Below are density, minimum direct gap and volume per atom for 13 crystals of space group Pmm2. They come from calculations with PBEsol, carried out in VASP.

| crystal | density (g/cm³) | minimum direct gap (eV) | volume per atom (Å³) |
|---|---|---|---|
| LiInSi2O6 | 4.431 | 3.023 | 10.3 |
| Mg3ZnO4 | 3.774 | 2.792 | 11.1 |
| SrCaTi2O6 | 4.526 | 2.238 | 11.7 |
| HfTi2Pb3O9 | 8.799 | 2.231 | 13.1 |
| Ba2ScNbO6 | 6.043 | 1.202 | 14.0 |
| BaHf2SnO6 | 8.328 | 3.182 | 14.1 |
| Ba2TiPbO6 | 7.281 | 0.893 | 14.3 |
| AlCuSeS | 4.269 | 1.031 | 19.6 |
| Si5Ge6Sn | 4.316 | 0.206 | 22.3 |
| Ti2AlTlS6 | 3.594 | 0.927 | 24.0 |
| SrSnS2 | 4.403 | 0.228 | 25.5 |
| Al5InSb2As4 | 4.263 | 0.570 | 25.7 |
| Mg6Te2SeS3 | 3.026 | 1.988 | 26.3 |

Of all entries, Mg6Te2SeS3 shows the largest volume per atom (26.3 Å³) and LiInSi2O6 the smallest (10.3 Å³). Crystals with a larger minimum direct gap tend to have a smaller volume per atom, though not in every case. For Mg6Te2SeS3 and Ba2TiPbO6 the order is different: Mg6Te2SeS3 has the larger minimum direct gap (1.988 eV versus 0.893 eV), while its volume per atom (26.3 Å³) is larger than that of Ba2TiPbO6 (14.3 Å³). BaHf2SnO6 likewise does not follow the pattern when set beside SrCaTi2O6. With 3.182 eV against 2.238 eV, its minimum direct gap is larger, while its volume per atom is larger: 14.1 Å³ for BaHf2SnO6 and 11.7 Å³ for SrCaTi2O6. Averaged over the 7 crystals that contain oxygen, the volume per atom is 12.7 Å³. For the rest it is 23.9 Å³.